For 8 point defects in crystals that contain zinc, distance to the site's neighbours, change in volume per atom and maximum gap near the Fermi level as calculated with PBEsol using the unnamed code.

```
crystal    crystal structure                                                                defect  mean distance to neighbours (Å)  change in volume (%)  max. gap near the Fermi level (eV)
ZnCdSeS                 Pmm2  Cu-doped, +0.75% biaxial strain in the (100) plane, cell of 32 atoms                             2.35                  -0.6                               0.709
ZnCdSi2P4                I-4                                            Ga-doped, cell of 40 atoms                             2.39                   0.1                               1.329
Zn5CdTe6                  Cm                                             S-doped, cell of 24 atoms                             2.40                  -2.8                               0.785
ZnCu2SiS4             Pmn2_1                                            Se-doped, cell of 32 atoms                             2.37                   1.1                               1.276
Zn3Al2Se6                 R3                                            Cd-doped, cell of 44 atoms                             2.61                   0.1                               1.752
ZnO                      R3m                                                              6.67% In                             2.09                   2.8                               0.212
MgZn2Te3                  Cm                                                              16.7% Al                             2.65                   0.1                               1.258
ZnS                   P6_3mc                                            Be-doped, cell of 32 atoms                             2.16                  -1.8                               2.259
```

Between maximum gap near the Fermi level and distance to the site's neighbours there is no clear trend in these data. Maximum gap near the Fermi level is largest for Be-doped ZnS (2.259 eV) and smallest for ZnO with 6.67% In (0.212 eV).